Table of electron affinity and band gap for sheets that contain tungsten

This table holds calculated electron affinity and band gap for 12 sheets that contain tungsten. The calculations used HSE06@PBE and were run in GPAW. I took the structures from an earlier relaxation with PBE+D3(BJ).

| crystal | form | electron affinity (eV) | band gap (eV) |
|---|---|---|---|
| W2TeSe3 | 2 layers | 3.127 | 1.5 |
| WTeSe | 4 layers | 3.198 | 1.0 |
| WMo2Se4S2 | single layer | 3.338 | 2.2 |
| WMo2Se2S4 | single layer | 3.453 | 2.3 |
| W2MoS6 | single layer | 3.523 | 2.4 |
| WSe2 | 4 layers | 3.530 | 1.4 |
| WS2 | 2 layers | 3.591 | 1.9 |
| WMo3S8 | single layer | 3.641 | 2.4 |
| WMoSe4 | 5 layers | 3.653 | 1.3 |
| ZnWO4 | 2 layers | 3.666 | 5.2 |
| Au2WS4 | 2 layers | 3.934 | 1.5 |
| WMoO4 | single layer | 4.965 | 1.9 |

The largest band gap in the table belongs to ZnWO4 (5.2 eV), the smallest to WTeSe (1.0 eV). In this table, the band gap and the electron affinity show no clear relation.